### Summary of Fermi velocity and density of states near the Fermi level across crystals of space group Pmmm

The table lists Fermi velocity and density of states near the Fermi level for 11 crystals of space group Pmmm, calculated with WC in FLEUR MaX-R8.1. These calculations use structures previously relaxed with PBEsol. Only the mean atomic mass is not computed here. It is derived from the formula.

| crystal | mean Fermi velocity (×10⁵ m/s) | mean atomic mass (u) | DOS within 0.2 eV of the Fermi level (states/eV per atom) |
|---|---|---|---|
| ZnAgPt2 | 7.99 | 140.85 | 0.34 |
| Hf2GaRh | 3.88 | 132.40 | 0.84 |
| CoNiPtW | 2.22 | 124.14 | 1.31 |
| TiTaGe2 | 3.95 | 93.52 | 0.70 |
| FeNi2Pt | 2.65 | 92.08 | 1.07 |
| MnNi2Pt | 2.14 | 91.85 | 1.42 |
| TiTaCu2 | 4.01 | 88.98 | 0.94 |
| Zr2GaRh | 3.63 | 88.77 | 0.89 |
| TiCu2Mo | 3.67 | 67.73 | 0.98 |
| MnFeCoNi | 2.57 | 57.10 | 1.37 |
| CoNiSiGe | 4.63 | 54.59 | 0.58 |

Where the density of states near the Fermi level is higher, the Fermi velocity is lower in most cases. Not every pair follows this. For TiTaCu2 the density of states near the Fermi level is 0.94 states/eV per atom, for Hf2GaRh it is 0.84 states/eV per atom, yet the Fermi velocity of TiTaCu2, at 4.01 ×10⁵ m/s, is higher than the 3.88 ×10⁵ m/s of Hf2GaRh. The mean Fermi velocity is 2.84 ×10⁵ m/s among the 5 crystals that contain nickel and 4.52 ×10⁵ m/s among the rest.